The table contains 6 crystals of three elements. For each crystal it shows the Debye temperature, Young's modulus and volume per atom, calculated with PBEsol in ABINIT.

| crystal | elastic Debye temperature (K) | Young's modulus (GPa) | volume per atom (Å³) |
|---|---|---|---|
| B2PN (P3m1) | 1241.2 | 449.63 | 8.7 |
| AlB3P4 (P-43m) | 833.4 | 245.32 | 13.7 |
| Ga6SbP5 (P3m1) | 364.6 | 106.17 | 21.4 |
| ZrPtGe (half-Heusler) | 312.8 | 172.31 | 19.2 |
| MgZnSe2 (R-3m) | 312.7 | 88.05 | 19.3 |
| K2AuSb (Cmcm) | 137.8 | 22.98 | 32.7 |

In general, the Young's modulus is lower where the volume per atom is larger, although there are exceptions. Ga6SbP5 and MgZnSe2 do not follow this tendency. Ga6SbP5 has the larger volume per atom (21.4 Å³ against 19.3 Å³), but its Young's modulus is higher (106.17 GPa against 88.05 GPa).